### Calculated volume per atom, density and band gap of crystals with the rock-salt structure

So far, 6 crystals with the rock-salt structure have been calculated with RPBE in the unnamed code, and their volume per atom, density and band gap are listed in the table. Mean atomic masses were taken from the formulas, not from the calculations.

| crystal | mean atomic mass (u) | volume per atom (Å³) | density (g/cm³) | band gap (eV) |
|---|---|---|---|---|
| InP | 72.9 | 21.8 | 5.6 | 0.00 |
| HfN | 96.2 | 12.0 | 13.4 | 0.00 |
| PbS | 119.6 | 28.1 | 7.1 | 0.71 |
| LiH | 4.0 | 8.4 | 0.8 | 3.37 |
| SrO | 51.8 | 18.2 | 4.7 | 3.45 |
| MgO | 20.2 | 9.9 | 3.4 | 4.29 |

Where the density is higher, the band gap is usually smaller. Against this trend, PbS has a higher density than InP (7.1 g/cm³ and 5.6 g/cm³), but its band gap of 0.71 eV is larger than the 0.00 eV of InP. With RPBE, calculated band gaps usually come out smaller than measured values. Densities from RPBE are usually slightly too low, since the volumes it gives are slightly larger than measured.